### Young's modulus, Grüneisen parameter and mean nearest-neighbour distance of crystals that contain osmium

The table lists Young's modulus, Grüneisen parameter and mean nearest-neighbour distance for 15 crystals that contain osmium, all calculated with PBEsol in Quantum ESPRESSO.

```
crystal           Young's modulus (GPa)  Grüneisen parameter at 300 K  mean nearest-neighbour distance (Å)
ZrOs (CsCl type)                  281.1                           1.6                               2.8123
HfOs (CsCl type)                  323.3                           1.7                               2.7921
TiOs (CsCl type)                  365.9                           1.7                               2.6511
Nb3Os (Pm-3n)                     254.7                           1.6                               2.6286
Al2Os (I4/mmm)                    361.1                           1.7                               2.6028
AlOs (CsCl type)                  329.8                           2.0                               2.5917
Al2NiOs (P4/mmm)                  304.4                           1.8                               2.5430
RuOsSi2 (P4/mmm)                  339.1                           2.2                               2.5307
OsSe2 (Pa-3)                      286.0                           1.5                               2.4647
OsAs2 (Pnnm)                      310.2                           1.4                               2.4433
OsS2 (Pnnm)                       315.1                           1.5                               2.3172
OsS2 (Pa-3)                       365.2                           1.5                               2.2793
OsP2 (Pnnm)                       398.1                           1.2                               2.2745
OsP4 (P2_1/c)                     286.3                           1.2                               2.2134
OsO2 (rutile)                     262.4                           0.8                               1.9473
```

As a rule, a larger mean nearest-neighbour distance goes with a larger Grüneisen parameter in this table. Against the trend, the Grüneisen parameter of ZrOs (1.6) is smaller than that of RuOsSi2 (2.2), even though the mean nearest-neighbour distance of ZrOs is larger, 2.8123 Å against 2.5307 Å.

A mean Grüneisen parameter of 1.8 belongs to the 3 crystals that contain aluminium. For the remaining crystals it is 1.5. The Grüneisen parameter is largest for RuOsSi2 (2.2) and smallest for OsO2 (0.8).